Results for crystals that contain oxygen: minimum direct gap and birefringence

Runs with LDA in Quantum ESPRESSO give the minimum direct gap and birefringence of 14 crystals that contain oxygen shown below. The geometries are those relaxed beforehand with r2SCAN.

<table>
<tr><th>crystal</th><th>structure</th><th>minimum direct gap (eV)</th><th>birefringence, extraordinary less ordinary index</th></tr>
<tr><td>BeO</td><td>wurtzite</td><td>7.66</td><td>0.0184</td></tr>
<tr><td>AlPO4</td><td>I-4</td><td>5.68</td><td>0.0037</td></tr>
<tr><td>KTaO3</td><td>R-3</td><td>4.66</td><td>-0.2711</td></tr>
<tr><td>ZrHfO4</td><td>P-4m2</td><td>4.32</td><td>-0.1303</td></tr>
<tr><td>KNbO3</td><td>R3m</td><td>3.19</td><td>-0.1058</td></tr>
<tr><td>HfPbO3</td><td>R3m</td><td>3.00</td><td>-0.0474</td></tr>
<tr><td>PbTiO3</td><td>P4mm</td><td>2.74</td><td>-0.0871</td></tr>
<tr><td>AlCuO2</td><td>P6_3/mmc</td><td>2.49</td><td>-0.3523</td></tr>
<tr><td>CsNbO3</td><td>P4mm</td><td>2.48</td><td>-0.3014</td></tr>
<tr><td>TiO2</td><td>I4_1/amd</td><td>2.38</td><td>-0.1093</td></tr>
<tr><td>ZnO2</td><td>Pa-3</td><td>2.33</td><td>0.0000</td></tr>
<tr><td>LiO</td><td>P6_3/mmc</td><td>2.12</td><td>0.3278</td></tr>
<tr><td>SnPbO3</td><td>R3m</td><td>2.10</td><td>-0.0348</td></tr>
<tr><td>BaO2</td><td>I4/mmm</td><td>2.04</td><td>0.0575</td></tr>
</table>

Knowing the minimum direct gap of a crystal here says little about its birefringence. The crystals LiO and SnPbO3 have nearly the same minimum direct gap, 2.12 eV and 2.10 eV, but clearly different birefringences, 0.3278 and -0.0348. The highest birefringence belongs to LiO (0.3278), the lowest to AlCuO2 (-0.3523).